**Band gaps across crystals that contain magnesium**

Calculations with G0W0@r2SCAN in VASP 6.6.1 gave the band gaps listed here. The table holds 16 crystals that contain magnesium. The crystal structures were relaxed beforehand with HSE06. Note on the mass column: it is taken from the formula, not from the calculations.

| crystal | structure | band gap (eV) | mean atomic mass (u) |
|---|---|---|---|
| MgAs4 | P2_1/c | 0.73 | 64.8 |
| MgAs3P | Pc | 0.78 | 56.0 |
| MgAs2P2 | P2_1/c | 0.84 | 47.2 |
| MgGa2SiAs4 | Ama2 | 0.92 | 61.4 |
| MgBe2As2 | P-3m1 | 1.17 | 38.4 |
| MgGa2SiAs4 | Aem2 | 1.18 | 61.4 |
| Mg2AsP7 | P1 | 1.19 | 34.0 |
| MgGa2SiAs4 | I-4 | 1.44 | 61.4 |
| MgGa2SiAs4 | I-42m | 1.72 | 61.4 |
| Mg3BN3 | P4/mmm | 1.74 | 18.0 |
| KMg4As2P | P4/mmm | 2.15 | 39.6 |
| MgSiP2 | I-42d | 2.20 | 28.6 |
| Mg5CdS6 | C2/m | 3.52 | 35.5 |
| Mg2GaAgS4 | I-42m | 3.60 | 44.3 |
| MgBe2N2 | P-3m1 | 5.95 | 14.1 |
| MgSiO3 | Cmcm | 8.20 | 20.1 |

MgSiO3 has the largest band gap, at 8.20 eV. MgAs4 has the smallest, at 0.73 eV. Crystals with a higher mean atomic mass mostly have a smaller band gap. MgGa2SiAs4 (I-42m) and MgBe2As2 are one exception. The mean atomic mass of MgGa2SiAs4 (I-42m) is higher (61.4 u against 38.4 u). But its band gap is larger (1.72 eV against 1.17 eV). A further exception is Mg2GaAgS4 compared with Mg2AsP7. Mg2GaAgS4 has a higher mean atomic mass (44.3 u vs. 34.0 u), but its band gap is larger (3.60 eV vs. 1.19 eV). Group the crystals. 10 of them contain arsenic, with a mean band gap of 1.21 eV. The others give a mean of 4.20 eV.